### Minimum optical phonon frequency, maximum zone-centre phonon frequency without LO shift and mean nearest-neighbour distance of crystals that contain lead

The minimum optical phonon frequency, maximum zone-centre phonon frequency without LO shift and mean nearest-neighbour distance of 12 crystals that contain lead in this table come from PET-OMat-S calculations in UPET.

```json
[
  {"crystal": "CuPbP2 (I-42d)", "min. optical phonon at Γ (cm⁻¹)": 62.6, "max. phonon at Γ, no LO shift (cm⁻¹)": 317, "mean nearest-neighbour distance (Å)": 2.3748},
  {"crystal": "La6AlPb (P4/mmm)", "min. optical phonon at Γ (cm⁻¹)": 37.5, "max. phonon at Γ, no LO shift (cm⁻¹)": 163, "mean nearest-neighbour distance (Å)": 3.5239},
  {"crystal": "LiInPtPb (F-43m)", "min. optical phonon at Γ (cm⁻¹)": 68.7, "max. phonon at Γ, no LO shift (cm⁻¹)": 228, "mean nearest-neighbour distance (Å)": 2.9599},
  {"crystal": "SnPb2TeS2 (Imm2)", "min. optical phonon at Γ (cm⁻¹)": -110.3, "max. phonon at Γ, no LO shift (cm⁻¹)": 187, "mean nearest-neighbour distance (Å)": 2.9673},
  {"crystal": "PbHF (half-Heusler)", "min. optical phonon at Γ (cm⁻¹)": 18.2, "max. phonon at Γ, no LO shift (cm⁻¹)": 551, "mean nearest-neighbour distance (Å)": 2.5572},
  {"crystal": "Ge7Pb (Pmm2)", "min. optical phonon at Γ (cm⁻¹)": 39.4, "max. phonon at Γ, no LO shift (cm⁻¹)": 264, "mean nearest-neighbour distance (Å)": 2.5354},
  {"crystal": "Si3Pb3P8 (P-6)", "min. optical phonon at Γ (cm⁻¹)": -93.9, "max. phonon at Γ, no LO shift (cm⁻¹)": 465, "mean nearest-neighbour distance (Å)": 2.3823},
  {"crystal": "ZnCdPbSe3 (P3m1)", "min. optical phonon at Γ (cm⁻¹)": 11.8, "max. phonon at Γ, no LO shift (cm⁻¹)": 189, "mean nearest-neighbour distance (Å)": 2.6499},
  {"crystal": "BaV2PbO6 (P-6m2)", "min. optical phonon at Γ (cm⁻¹)": -123.4, "max. phonon at Γ, no LO shift (cm⁻¹)": 648, "mean nearest-neighbour distance (Å)": 2.1414},
  {"crystal": "Pr2SnPb2 (P4/mbm)", "min. optical phonon at Γ (cm⁻¹)": 40.4, "max. phonon at Γ, no LO shift (cm⁻¹)": 140, "mean nearest-neighbour distance (Å)": 3.1653},
  {"crystal": "ZnCu2PbS4 (I-4)", "min. optical phonon at Γ (cm⁻¹)": 73.0, "max. phonon at Γ, no LO shift (cm⁻¹)": 283, "mean nearest-neighbour distance (Å)": 2.3509},
  {"crystal": "Cd2SnPb2Te5 (R3m)", "min. optical phonon at Γ (cm⁻¹)": -25.2, "max. phonon at Γ, no LO shift (cm⁻¹)": 127, "mean nearest-neighbour distance (Å)": 3.1534}
]
```

Minimum optical phonon frequency ranges from -123.4 cm⁻¹ for BaV2PbO6 to 73.0 cm⁻¹ for ZnCu2PbS4. Sorting by the minimum optical phonon frequency leaves the maximum zone-centre phonon frequency without LO shift without a clear pattern.

A negative frequency in the table marks an imaginary mode. Such a mode means the structure is unstable as given.